# Data set: Fermi velocities of crystals that contain tantalum

We calculate the Fermi velocities of 7 crystals that contain tantalum with revPBE, running Elk, and collect the results in this table. Before these calculations, we relax all crystal structures with PBEsol. The mean atomic mass does not come from the calculations. It follows directly from the formula.

```
crystal   structure  mean atomic mass (u)  mean Fermi velocity (×10⁵ m/s)
TaC       rock salt                  96.5                             9.6
TaAl         P4/mmm                 104.0                             5.8
TaWC           P3m1                 125.6                             6.7
TaGe      NiAs type                 126.8                             5.3
Ta3Hg    Cu3Au type                 185.9                             3.9
Ta2CN        P4/mmm                  97.0                             9.7
TaAl3        I4/mmm                  65.5                             3.5
```

The Fermi velocity and the mean atomic mass show no clear relation in this table. The Fermi velocity ranges from 3.5 ×10⁵ m/s for TaAl3 to 9.7 ×10⁵ m/s for Ta2CN. Averaged over the 3 crystals that contain carbon, the Fermi velocity comes to 8.7 ×10⁵ m/s. The other crystals give a mean of 4.6 ×10⁵ m/s.